### Calculated effective electron mass and minimum direct gap of crystals of four elements

The effective electron mass and minimum direct gap reported here for 14 crystals of four elements are calculated values. They were obtained with SIESTA 5.4.2, using LDA. Prior to these calculations, all structures had been relaxed with PBE+D3(BJ).

| crystal | electron mass (mₑ) | minimum direct gap (eV) |
|---|---|---|
| ZrGe2SnO8 (Pmm2) | 0.216 | 0.678 |
| TaReMo2S8 (Pmm2) | 0.615 | 1.402 |
| ZrHfSeS3 (P3m1) | 0.541 | 1.031 |
| Nb2PbBi2O9 (I4/mmm) | 0.414 | 2.074 |
| ZrSn2Se5S (P3m1) | 0.417 | 0.770 |
| ZrCdBr2O2 (P4mm) | 0.378 | 1.096 |
| WMoSe2S2 (P3m1) | 0.519 | 1.479 |
| Ti2BrN2Cl (Pmm2) | 0.274 | 0.505 |
| Al2SbPO8 (P222) | 0.690 | 2.836 |
| ZrHfSi2O8 (Pmm2) | 0.400 | 2.853 |
| ZrHfSeS5 (Pm) | 0.289 | 0.860 |
| HfTi2GeO8 (Pmm2) | 0.569 | 2.106 |
| HfSnSe3S (P3m1) | 0.374 | 0.899 |
| Nb2PbAs2O9 (I4/mmm) | 0.443 | 1.154 |

With 0.690 mₑ, Al2SbPO8 has the largest effective electron mass of all crystals in the table, whereas the effective electron mass of ZrGe2SnO8 is smallest, at 0.216 mₑ. The effective electron masses and minimum direct gaps in the table are broadly correlated: crystals with a larger effective electron mass mostly show a larger minimum direct gap. One deviation from the trend is found when TaReMo2S8 is compared with ZrHfSi2O8: with a larger effective electron mass (0.615 mₑ against 0.400 mₑ), TaReMo2S8 nevertheless has a minimum direct gap that is smaller (1.402 eV against 2.853 eV). The mean effective electron mass amounts to 0.336 mₑ for the 3 crystals that contain tin and to 0.467 mₑ for all other crystals in the table. Although the effective electron masses of Nb2PbBi2O9 and ZrSn2Se5S are almost equal, at 0.414 mₑ and 0.417 mₑ, their minimum direct gaps are clearly different, at 2.074 eV and 0.770 eV.